## Computed maximum zone-centre phonon frequency without LO shift and longitudinal speed of sound for crystals that contain aluminium

The following table presents calculated values of the maximum zone-centre phonon frequency without LO shift and longitudinal speed of sound for 10 crystals that contain aluminium. The calculations were performed in VASP 6.6.1 with PBEsol.

| crystal | structure | max. phonon at Γ, no LO shift (cm⁻¹) | longitudinal speed of sound (km/s) |
|---|---|---|---|
| BaAlGa | P-6m2 | 269.4 | 4.06 |
| Al2GaInSb4 | Cm | 311.9 | 4.17 |
| Al4Bi3As | P-4m2 | 321.2 | 3.76 |
| Al3Rh | P-6m2 | 351.1 | 5.56 |
| Al5AsP4 | I-4 | 430.1 | 7.35 |
| AlGa4As2P3 | R3m | 438.7 | 5.75 |
| GaAlP2 | I-42d | 439.0 | 6.83 |
| Al6Sb2AsP3 | P3m1 | 441.8 | 5.96 |
| Al3As2N | I-4m2 | 485.9 | 6.40 |
| AlFeO3 | R32 | 671.6 | 8.62 |

Of the crystals in the table, AlFeO3 has the highest maximum zone-centre phonon frequency without LO shift (671.6 cm⁻¹) and BaAlGa the lowest (269.4 cm⁻¹). A tendency can be observed for the maximum zone-centre phonon frequency without LO shift to be higher in crystals whose longitudinal speed of sound is higher, though not without exceptions. The tendency does not hold for Al5AsP4 and Al6Sb2AsP3. The longitudinal speed of sound is 7.35 km/s for Al5AsP4 and 5.96 km/s for Al6Sb2AsP3, but the maximum zone-centre phonon frequency without LO shift of Al5AsP4, 430.1 cm⁻¹, is lower than the 441.8 cm⁻¹ of Al6Sb2AsP3.